Calculated maximum zone-centre phonon frequency without LO shift and volume per atom of crystals of three elements

The maximum zone-centre phonon frequency without LO shift and volume per atom listed here for 10 crystals of three elements are calculated values (PET-MAD-S 1.6, UPET 0.3.1).

```
crystal          structure  max. phonon at Γ, no LO shift (cm⁻¹)  volume per atom (Å³)
GaInO3                 R3c                                   657                 10.99
Hf5GeN8               R-3m                                   836                 12.62
SrSnO3    cubic perovskite                                   699                 13.40
MoTeO6                Cmmm                                   984                 14.71
AlInCu                Fmmm                                   247                 16.91
YSc2As3             P4/mmm                                   258                 22.05
SrHfAs6                 Cm                                   258                 22.62
SnPbSe2               R-3m                                   136                 28.56
TaNbTe8               P422                                   201                 30.35
MgCd4Te5               R3m                                   271                 34.90
```

Sorting by volume per atom roughly reverses the order by maximum zone-centre phonon frequency without LO shift, with lower maximum zone-centre phonon frequencies without LO shift mostly among crystals of larger volume per atom. Not every pair fits. Although the volume per atom of MoTeO6 is larger than that of GaInO3 (14.71 Å³, 10.99 Å³), its maximum zone-centre phonon frequency without LO shift, 984 cm⁻¹, is higher than the 657 cm⁻¹ of GaInO3. The 3 crystals that contain oxygen have a mean volume per atom of 13.03 Å³, the others one of 24.00 Å³.